Calculated minimum direct gaps of crystals that contain sulfur

Using ABINIT with revPBE, we obtained the minimum direct gaps of 7 crystals that contain sulfur, listed below. We used structures previously relaxed at the PBE+D3(BJ) level. We list the mean atomic mass for reference. It follows from the formula.

| crystal | structure | mean atomic mass (u) | minimum direct gap (eV) |
|---|---|---|---|
| BiSCl | Pnma | 92 | 1.949 |
| Al2Tl2Se3S | P3m1 | 91 | 0.744 |
| HfS2 | I-42d | 81 | 2.331 |
| HfS2 | P6_3mc | 81 | 1.924 |
| HfS2 | CdI2 type | 81 | 1.843 |
| HfS2 | Pa-3 | 81 | 0.731 |
| WMoS4 | Pm | 68 | 1.605 |

At the two ends of the minimum direct gap range sit HfS2 (I-42d), with 2.331 eV, and HfS2 (Pa-3), with 0.731 eV. We find no clear connection between the minimum direct gap and the mean atomic mass in this set.